Fluorine interstitials: defect formation energy and maximum shift of a host atom

The defect formation energy and maximum shift of a host atom of 10 fluorine interstitials are given in the table. All of them were obtained from calculations with PBE+D3(BJ) in VASP.

```
crystal    crystal structure                                                                      defect  defect formation energy (eV)  max. shift of a host atom (Å)
TiSe2              CdI2 type                                            F interstitial, cell of 28 atoms                         -0.91                          0.463
Hf2Te2SeS               P3m1                                            F interstitial, cell of 25 atoms                         -2.69                          0.405
HfNCl                   R-3m                                            F interstitial, cell of 25 atoms                          0.10                          1.357
W2Se3S                 P-6m2                                            F interstitial, cell of 37 atoms                          1.28                          0.186
SnS2               CdI2 type                                            F interstitial, cell of 28 atoms                         -0.90                          1.948
Hg2Sb2Te5              P-3m1                                            F interstitial, cell of 37 atoms                         -1.63                          0.785
TiSeS                  P-6m2                                            F interstitial, cell of 25 atoms                         -2.39                          0.753
PtSeS                   P3m1                                            F interstitial, cell of 25 atoms                         -1.01                          0.126
NbMoSe2S2               P3m1  F interstitial, −0.8% biaxial strain in the (0001) plane, cell of 25 atoms                         -0.42                          1.162
PI3                      R-3                                            F interstitial, cell of 33 atoms                         -1.89                          1.058
```

The defect formation energy is highest for the F interstitial in W2Se3S (1.28 eV) and lowest for the F interstitial in Hf2Te2SeS (-2.69 eV). In this table the defect formation energy and the maximum shift of a host atom show no clear relation to each other. The F interstitial in TiSe2 and the F interstitial in SnS2 have nearly the same defect formation energy (-0.91 eV and -0.90 eV), but their maximum shift of a host atom differs clearly: 0.463 Å against 1.948 Å. The defects are neutral, and their energies refer to atoms exchanged with the pure elements.